### Table of maximum zone-centre phonon frequency without LO shift and shear modulus for crystals that contain indium

Values of maximum zone-centre phonon frequency without LO shift and shear modulus for 10 crystals that contain indium follow. They were calculated with PET-OMat-S+D3(BJ) in UPET 0.3.1.

| crystal | max. phonon at Γ, no LO shift (cm⁻¹) | shear modulus (GPa) |
|---|---|---|
| InSe (C2/m) | 208.95 | 11.93 |
| InS (R3m) | 287.39 | 17.60 |
| AlGa2In3Sb6 (P3m1) | 309.01 | 20.14 |
| Ga2In2Sb2AsP (Pm) | 307.54 | 25.16 |
| Ga5InAs6 (P3m1) | 268.35 | 34.27 |
| AlGaIn2P4 (P-4m2) | 428.34 | 36.78 |
| GaIn2P3 (Cmc2_1) | 362.26 | 37.42 |
| In2BN3 (Cmc2_1) | 846.76 | 92.39 |
| YInN2 (R-3m) | 572.04 | 97.79 |
| Y2Sc2InN5 (C2/m) | 588.86 | 114.01 |

The highest shear modulus belongs to Y2Sc2InN5, at 114.01 GPa. The lowest shear modulus belongs to InSe, at 11.93 GPa. Maximum zone-centre phonon frequency without LO shift and shear modulus tend to rise together. AlGa2In3Sb6 is an exception: its maximum zone-centre phonon frequency without LO shift is higher than that of Ga5InAs6 (309.01 cm⁻¹ against 268.35 cm⁻¹), yet its shear modulus is lower (20.14 GPa against 34.27 GPa). Averaged over the 3 crystals that contain nitrogen, the shear modulus is 101.40 GPa. Over the others it is 26.19 GPa.

These calculations do not show whether all of these crystals can be made. Some exist only on paper.